### Formation energy, mean nearest-neighbour distance and density of states near the Fermi level of crystals that contain tantalum

The data set covers 14 crystals that contain tantalum. For each of them the table gives the formation energy, mean nearest-neighbour distance and density of states near the Fermi level, calculated with r2SCAN in the unnamed plane-wave code.

<table>
<tr><th>crystal</th><th>formation energy (eV/atom)</th><th>mean nearest-neighbour distance (Å)</th><th>DOS within 0.2 eV of the Fermi level (states/eV per atom)</th></tr>
<tr><td>KBaTa2O6 (Fm-3m)</td><td>-3.0691</td><td>2.189</td><td>0.168</td></tr>
<tr><td>Sr2HfTaO6 (P4/mmm)</td><td>-3.3469</td><td>2.189</td><td>0.233</td></tr>
<tr><td>TiTaSi4 (F222)</td><td>-0.4969</td><td>2.533</td><td>0.242</td></tr>
<tr><td>HfTa3CN3 (Amm2)</td><td>-1.1821</td><td>2.190</td><td>0.272</td></tr>
<tr><td>Hf2Ta3C5 (Immm)</td><td>-0.9257</td><td>2.244</td><td>0.282</td></tr>
<tr><td>TiTaO4 (P-4m2)</td><td>-2.9985</td><td>1.971</td><td>0.335</td></tr>
<tr><td>Ta2MoN3 (P-6)</td><td>-0.9508</td><td>2.065</td><td>0.411</td></tr>
<tr><td>TaW2N3 (R32)</td><td>-0.5539</td><td>2.199</td><td>0.456</td></tr>
<tr><td>Ti2TaMoSi4 (Pmm2)</td><td>-0.3424</td><td>2.612</td><td>0.460</td></tr>
<tr><td>TaV3C4 (Pm-3m)</td><td>-0.5829</td><td>2.124</td><td>0.530</td></tr>
<tr><td>Ta3C2 (P6_3/mmc)</td><td>-0.4394</td><td>2.170</td><td>0.548</td></tr>
<tr><td>Ta8Co (I4/mmm)</td><td>0.0093</td><td>2.775</td><td>0.927</td></tr>
<tr><td>Ta3Rh (Cu3Au type)</td><td>-0.0528</td><td>2.889</td><td>1.054</td></tr>
<tr><td>Ta5Mo (Cmmm)</td><td>-0.0589</td><td>2.800</td><td>1.067</td></tr>
</table>

The density of states near the Fermi level ranges from 0.168 states/eV per atom for KBaTa2O6 up to 1.067 states/eV per atom for Ta5Mo. On the whole, a higher density of states near the Fermi level goes with a higher formation energy in this table. This does not hold for Ta2MoN3 and TiTaSi4: Ta2MoN3 has the higher density of states near the Fermi level of the two, 0.411 states/eV per atom against 0.242 states/eV per atom, and still the lower formation energy, -0.9508 eV/atom against -0.4969 eV/atom. The 3 crystals that contain oxygen have a mean density of states near the Fermi level of 0.245 states/eV per atom, the others one of 0.568 states/eV per atom.